Comparing formation energy and density of states near the Fermi level across crystals of space group I4/mcm

All of the numbers in the following table come from calculations with PBEsol, run in VASP. They give the formation energy and density of states near the Fermi level of 7 crystals of space group I4/mcm.

```
crystal  formation energy (eV/atom)  DOS within 0.2 eV of the Fermi level (states/eV per atom)
Hf2Rh                         -0.58                                                        1.3
Th2Zn                         -0.15                                                        1.1
Th2Ag                         -0.08                                                        1.2
Tl2Au                         -0.02                                                        0.4
ZnIn2                          0.04                                                        0.4
WBi2                           0.58                                                        0.7
NaN3                           1.22                                                        2.1
```

Knowing the formation energy of a crystal in this table does not tell us much about its density of states near the Fermi level, since the two show no clear relation here.